The table lists the elastic constant C11, maximum zone-centre phonon frequency without LO shift and mean nearest-neighbour distance of 14 crystals that contain selenium, calculated with Stillinger-Weber in LAMMPS 22 Jul 2025.

```
crystal	structure	C11 (GPa)	max. phonon at Γ, no LO shift (cm⁻¹)	mean nearest-neighbour distance (Å)
Zn2HgSe2S	I-4m2	99.0	426.64	2.45
ZnCd5Se4S2	P3m1	109.1	370.63	2.53
Cd2HgSe2S	I-4m2	97.0	366.93	2.58
Zn2Hg3Te4Se	R3m	72.2	288.59	2.67
Zn4CdSeS4	R3m	126.8	457.79	2.37
CdSe	wurtzite	97.1	259.75	2.62
CdHg4Te4Se	R3m	67.9	201.15	2.75
Zn2Hg6Te6SeS	R3m	71.5	377.63	2.59
ZnHg7Te5Se3	R3m	71.7	265.78	2.68
Zn3HgSeS3	R3m	134.9	445.41	2.40
Zn4Te3Se	I-42m	91.6	305.19	2.54
Cd4HgSe5	I-4m2	93.9	256.97	2.62
Zn3Se2S	I-4m2	115.3	436.52	2.41
Zn3CdSe2S2	R3m	119.8	448.23	2.40
```

A higher elastic constant C11 generally goes with a smaller mean nearest-neighbour distance. Compare CdSe and Zn4Te3Se. The elastic constant C11 is higher for CdSe (97.1 GPa) than for Zn4Te3Se (91.6 GPa), while the mean nearest-neighbour distance is larger for CdSe (2.62 Å) than for Zn4Te3Se (2.54 Å). Likewise, the elastic constant C11 of Zn2Hg3Te4Se is higher than that of Zn2Hg6Te6SeS (72.2 GPa against 71.5 GPa), but its mean nearest-neighbour distance, at 2.67 Å, is larger than that of Zn2Hg6Te6SeS (2.59 Å). Of all entries, Zn3HgSeS3 has the highest elastic constant C11, at 134.9 GPa. CdHg4Te4Se has the lowest, at 67.9 GPa.